We tabulate the mean nearest-neighbour distance, density, band gap and effective electron mass for 13 crystals that contain oxygen. Every entry was calculated. The method is PBE, and the program is VASP.

\begin{tabular}{lrrrr}
\hline
crystal & mean nearest-neighbour distance (Å) & density (g/cm³) & band gap (eV) & electron mass (mₑ) \\
\hline
BaLiLuTeO6 (F-43m) & 2.12 & 7.18 & 2.85 & 0.36 \\
Al2GaInO6 (P-6m2) & 1.99 & 4.94 & 1.86 & 0.25 \\
Hf3TiO8 (Cmmm) & 2.15 & 9.34 & 1.65 & 1.44 \\
NaZnP2HO7 (P-1) & 1.56 & 3.22 & 4.43 & 0.48 \\
Si3GeO8 (P3) & 1.63 & 2.37 & 4.56 & 0.64 \\
BaSrZr2O6 (Pmn2\_1) & 2.22 & 5.68 & 3.50 & 0.63 \\
Li2VCo3O8 (R3m) & 1.83 & 4.65 & 0.35 & 5.42 \\
LuAl3O6 (Cm) & 1.84 & 5.30 & 4.01 & 0.37 \\
ZrHf3O8 (Cm) & 2.00 & 7.07 & 4.66 & 3.32 \\
ZrHf2SnO8 (Cmmm) & 2.10 & 7.52 & 2.70 & 0.60 \\
AlNi2SbO6 (R3) & 1.97 & 5.87 & 0.90 & 0.36 \\
TaGaO4 (I4\_1/amd) & 1.86 & 7.66 & 3.64 & 1.58 \\
HfTiGe2O6 (Fm-3m) & 2.13 & 6.12 & 1.66 & 0.28 \\
\hline
\end{tabular}

Crystals with a larger mean nearest-neighbour distance mostly have a higher density as well. This is a tendency, not a strict rule. BaSrZr2O6 and TaGaO4 go against this tendency. BaSrZr2O6 has the larger mean nearest-neighbour distance, 2.22 Å against 1.86 Å. Yet its density is lower, 5.68 g/cm³ against 7.66 g/cm³. The highest density belongs to Hf3TiO8, with 9.34 g/cm³. The lowest belongs to Si3GeO8, with 2.37 g/cm³.

Band gaps calculated with PBE are usually smaller than measured ones.